### Defect formation energy and outward shift of the neighbours of point defects in crystals that contain lanthanum from calculation

In the following table you will find 9 point defects in crystals that contain lanthanum together with their defect formation energy and outward shift of the neighbours. All of these numbers were calculated with PBEsol in the unnamed plane-wave code.

```
crystal	crystal structure	defect	defect formation energy (eV)	mean outward shift of neighbours (Å)
LaTaSi2O8	I-4m2	Si vacancy (site 2 of 2), cell of 47 atoms	8.43	-0.19
La2CdNiSb4	P-4m2	Ni-on-Sb antisite (site 2 of 3), cell of 32 atoms	1.64	-0.15
La2Al2I	P6_3/mmc	La-on-Al antisite, cell of 30 atoms	2.57	-0.16
La2LuScO6	Pm	O vacancy (site 4 of 6), cell of 29 atoms	6.23	0.15
LiLa2FeO6	R-3	Fe-on-La antisite, cell of 40 atoms	8.07	-0.10
LaIr3B2	P6/mmm	La vacancy, cell of 35 atoms	3.37	-0.03
La5Sn3	P6_3/mcm	La vacancy (15-fold site), cell of 31 atoms	2.23	-0.03
LaNiBi	half-Heusler	Bi vacancy, cell of 23 atoms	3.47	0.22
LaTiGe2	Cmcm	La-on-Ti antisite, cell of 32 atoms	1.62	0.14
```

In this table I see no clear relation between the defect formation energy and the outward shift of the neighbours.